We calculated the band gap, electron affinity and ionisation energy of 14 single layers at the rSCAN level with GPAW. The values are listed in the table below. The structures employed here were taken from earlier relaxations performed with PBEsol.

```
crystal    band gap (eV)  electron affinity (eV)  ionisation energy (eV)
Zr2SeS3             1.03                     5.4                    6.39
ZrHfSe2S2           0.74                     5.3                    6.07
WO2                 1.57                     5.1                    6.64
CdHgBr4             2.83                     4.5                    7.38
BiCl3               3.80                     4.2                    8.02
CdI2                2.92                     3.7                    6.63
PbI2                2.89                     3.7                    6.58
GeO                 2.59                     3.3                    5.92
CaI2                4.27                     2.8                    7.03
InBr                2.65                     2.6                    5.24
In4Br3Cl            2.43                     2.6                    4.99
In4BrCl3            2.77                     2.5                    5.28
InCl                3.02                     2.5                    5.51
PbO                 3.09                     1.9                    4.98
```

The ionisation energy ranges from 4.98 eV for PbO to 8.02 eV for BiCl3. Crystals with a higher ionisation energy generally also have a larger electron affinity, although the trend is not without exceptions. A comparison of CaI2 and ZrHfSe2S2 runs against this tendency. CaI2 has the higher ionisation energy of the two (7.03 eV against 6.07 eV), while its electron affinity (2.8 eV) is smaller than that of ZrHfSe2S2 (5.3 eV). Of the crystals listed, 4 contain indium. Their ionisation energy averages 5.25 eV, whereas the remaining crystals average 6.56 eV.